**Table of formation energy and minimum direct gap: crystals of three elements**

The following 10 crystals of three elements were calculated with LDA in SIESTA, and the table reports their formation energy and minimum direct gap. The mean atomic mass column follows from the formula of each crystal and is included for reference.

| crystal | structure | formation energy (eV/atom) | mean atomic mass (u) | minimum direct gap (eV) |
|---|---|---|---|---|
| ZnCO3 | R-3c | -1.87 | 25.1 | 4.8 |
| ZrGeO4 | P-4m2 | -2.69 | 38.0 | 0.9 |
| HfTiO4 | P-4m2 | -3.67 | 48.4 | 2.4 |
| ZrHfO4 | P2_1 | -4.07 | 55.6 | 3.7 |
| PbSO3 | P2_1/m | -1.69 | 57.5 | 3.4 |
| HfSn2S6 | P-3m1 | -0.95 | 67.6 | 1.3 |
| WMoS4 | Cm | -1.15 | 68.0 | 1.6 |
| VFeSb | half-Heusler | -0.22 | 76.2 | 0.9 |
| Y2Ge2Te5 | P-3m1 | -0.80 | 106.8 | 0.9 |
| Ba2PbAs2 | Cmc2_1 | -0.96 | 126.3 | 0.6 |

Among the crystals listed, ZnCO3 has the largest minimum direct gap, at 4.8 eV, while Ba2PbAs2 has the smallest, at 0.6 eV. There is a general tendency for the minimum direct gap to decrease as the mean atomic mass increases, with some departures from it. A case that does not fit is the comparison of PbSO3 (mean atomic mass 57.5 u, minimum direct gap 3.4 eV) with ZrGeO4 (mean atomic mass 38.0 u, minimum direct gap 0.9 eV), where the higher mean atomic mass is accompanied by a larger minimum direct gap. For the 5 entries that contain oxygen, the minimum direct gap averages 3.0 eV. The corresponding mean for the other entries is 1.1 eV.